# Calculated formation energy, density of states near the Fermi level and phonon-limited resistivity at 300 K for crystals of two elements

The data set contains 9 crystals of two elements. For each, the formation energy, density of states near the Fermi level and phonon-limited resistivity at 300 K were calculated with PBEsol, using the unnamed plane-wave code.

```
crystal              formation energy (eV/atom)  DOS within 0.2 eV of the Fermi level (states/eV per atom)  resistivity from phonons at 300 K (μΩ cm)
TaN (P-62m)                               -1.34                                                      0.095                                      10.70
Al2Cu (CdI2 type)                         -0.10                                                      0.271                                       5.34
AgAu (P3m1)                               -0.03                                                      0.275                                       2.58
AuSn (P2_1/m)                             -0.19                                                      0.410                                      11.97
HfAl3 (Cu3Au type)                        -0.39                                                      0.429                                       7.66
SrPt2 (cubic Laves)                       -0.84                                                      0.682                                      27.17
TiP (NiAs type)                           -1.22                                                      0.739                                      29.26
Zr4O (Pm-3m)                              -1.18                                                      0.752                                      19.03
Y6O (P-31m)                               -0.83                                                      1.400                                      70.09
```

A higher density of states near the Fermi level goes, for most of the crystals, with a higher phonon-limited resistivity at 300 K. One case that departs from this is AgAu, whose density of states near the Fermi level of 0.275 states/eV per atom exceeds the 0.095 states/eV per atom of TaN, while its phonon-limited resistivity at 300 K of 2.58 μΩ cm is lower than the 10.70 μΩ cm of TaN. Values of the phonon-limited resistivity at 300 K lie between 2.58 μΩ cm, for AgAu, and 70.09 μΩ cm, for Y6O.